## Distance to the site's neighbours and change in volume per atom across point defects in crystals that contain oxygen

The table lists the distance to the site's neighbours and change in volume per atom of 8 point defects in crystals that contain oxygen, calculated with MACE-MPA-0+D3(BJ) in MACE.

```
crystal    crystal structure                      defect  mean distance to neighbours (Å)  change in volume (%)
ZrO2                    Pnma                     12.5% N                            2.149                 1.438
SnO2                    Pbcn                    12.5% Mn                            1.954                -2.692
HfCdB2O6                 R-3  Ag-doped, cell of 40 atoms                            2.409                 0.677
Ta2VO6              P4_2/mnm  Bi-doped, cell of 36 atoms                            2.295                 3.599
TiZnO3                  C2/m  In-doped, cell of 30 atoms                            2.175                 1.930
HfGeO4                  Cmmm                     12.5% N                            1.984                 1.183
KNbO3                    R3m  Ta-doped, cell of 35 atoms                            1.925                -0.584
NaLiNb2O6                 R3  Mg-doped, cell of 40 atoms                            2.131                 0.082
```

Crystals with a larger change in volume per atom mostly have a larger distance to the site's neighbours as well. Compare ZrO2 with 12.5% N and Ag-doped HfCdB2O6. The change in volume per atom of ZrO2 with 12.5% N is larger, 1.438 % against 0.677 %, yet its distance to the site's neighbours of 2.149 Å is smaller than the 2.409 Å of Ag-doped HfCdB2O6. Ag-doped HfCdB2O6 has the largest distance to the site's neighbours in the table, at 2.409 Å, and Ta-doped KNbO3 the smallest, at 1.925 Å.